**Work function, density of states near the Fermi level and surface energy of films with (11-20) faces from calculation**

For 12 films with (11-20) faces, the work function, density of states near the Fermi level and surface energy were calculated with PBE using VASP 6.6.1 and are given below.

```
crystal           crystal structure    film  work function (eV)  DOS within 0.2 eV of the Fermi level (states/eV per atom)  surface energy (J/m²)
PdPt(11-20)                    R-3m   7.0 Å                 4.9                                                      1.908                  1.729
CaMg(11-20)                    R-3m  11.1 Å                 2.7                                                      1.013                  0.479
CoPdSeO(11-20)                  R3m   7.9 Å                 5.0                                                      0.741                  0.388
TaAl(11-20)                 WC type   5.9 Å                 3.8                                                      0.732                  2.026
Nb2CN(11-20)                   P3m1   9.9 Å                 3.8                                                      0.563                  1.406
HfTi3CN3(11-20)                 R3m   6.2 Å                 3.4                                                      0.531                  2.810
ZrTi3N4(11-20)                 R-3m   4.6 Å                 3.1                                                      0.526                  2.664
TiTa2NbC4(11-20)                R3m   6.3 Å                 4.1                                                      0.454                  3.295
Ti4C3N(11-20)                  R-3m   7.6 Å                 3.9                                                      0.330                  3.360
LiMnS2(11-20)                  R-3m   3.5 Å                 4.9                                                      0.273                  0.335
ZnAu(11-20)               NiAs type   8.1 Å                 4.3                                                      0.265                  0.585
Ag2F(11-20)               CdI2 type   4.6 Å                 4.4                                                      0.242                  0.625
```

The work function does not follow the density of states near the Fermi level in any clear way here.